Results for point defects in crystals that contain gallium: distance to the site's neighbours and change in volume per atom

Below are 9 point defects in crystals that contain gallium. For each, the distance to the site's neighbours and change in volume per atom were calculated. The calculations used GFN1-xTB in tblite 0.8.0.

| crystal | crystal structure | defect | mean distance to neighbours (Å) | change in volume (%) |
|---|---|---|---|---|
| Ga3AsP2 | Cm | 16.7% Hg | 2.6603 | 3.60 |
| Al3Ga4As5P2 | R3m | In-doped, cell of 42 atoms | 2.6443 | 0.33 |
| AlGa6As5P2 | R3m | 25% Se | 2.6305 | 2.37 |
| GaAl3As4 | Pm | 16.7% Ge | 2.6089 | 0.30 |
| AlGaIn2P4 | P-4m2 | 12.5% Sn | 2.5720 | -0.16 |
| Al3Ga4P7 | R3m | 25% Si | 2.3392 | -0.90 |
| Al2GaAs3 | Imm2 | 25% Si | 2.3339 | -0.54 |
| Al3Ga3As4P2 | P3m1 | 11.1% Si | 2.3264 | 0.45 |
| Ga3As2P | P3m1 | C-doped, +0.5% biaxial strain in the (0001) plane, cell of 24 atoms | 2.1714 | -2.05 |

The change in volume per atom tends to follow the distance to the site's neighbours. It is mostly larger where the distance to the site's neighbours is larger. AlGaIn2P4 with 12.5% Sn is an exception. Its distance to the site's neighbours is larger than that of Al3Ga3As4P2 with 11.1% Si, 2.5720 Å against 2.3264 Å. Yet its change in volume per atom is smaller, -0.16 % against 0.45 %. The change in volume per atom ranges from -2.05 % for C-doped Ga3As2P to 3.60 % for Ga3AsP2 with 16.7% Hg.